Maximum zone-centre phonon frequency without LO shift, volume per atom and formation energy of crystals of three elements

I calculated the maximum zone-centre phonon frequency without LO shift, volume per atom and formation energy of 10 crystals of three elements with MACE-MPA-0, using MACE, and collect the results in the table below. Unlike the other columns, the mean atomic mass is not a result of the calculations but is fixed by the formula.

| crystal | structure | max. phonon at Γ, no LO shift (cm⁻¹) | volume per atom (Å³) | mean atomic mass (u) | formation energy (eV/atom) |
|---|---|---|---|---|---|
| Mg3Cu4O7 | R3m | 553.34 | 11.942 | 31.36 | -1.481 |
| ZrHfSi4 | P2/c | 290.88 | 16.215 | 63.68 | -0.499 |
| Mg2Zn3O5 | R3m | 572.61 | 12.333 | 32.47 | -2.040 |
| Co3Ge2Se2 | R-3m | 311.08 | 15.048 | 68.57 | -0.064 |
| Li2ZnO2 | P2_1/c | 617.04 | 11.001 | 22.25 | -1.705 |
| ZrSO | half-Heusler | 368.28 | 16.056 | 46.43 | -1.845 |
| CoAgGe2 | Pmn2_1 | 254.04 | 16.756 | 78.02 | 0.074 |
| TaSbS5 | Cmcm | 412.81 | 35.826 | 66.14 | -0.102 |
| HfMoS3 | P2_1/m | 421.49 | 18.123 | 74.12 | -1.128 |
| AlBP2 | R3m | 508.72 | 16.060 | 24.93 | -0.183 |

In this set, the maximum zone-centre phonon frequency without LO shift is highest for Li2ZnO2 and lowest for CoAgGe2, at 617.04 cm⁻¹ and 254.04 cm⁻¹ respectively. As a rule, though not without exception, a crystal with a higher maximum zone-centre phonon frequency without LO shift has a lower mean atomic mass here. An exception is HfMoS3: its maximum zone-centre phonon frequency without LO shift of 421.49 cm⁻¹ is higher than that of ZrHfSi4 (290.88 cm⁻¹), but its mean atomic mass is higher, 74.12 u compared with 63.68 u. The 4 crystals that contain oxygen have a mean maximum zone-centre phonon frequency without LO shift of 527.82 cm⁻¹, compared with 366.50 cm⁻¹ for the remaining ones.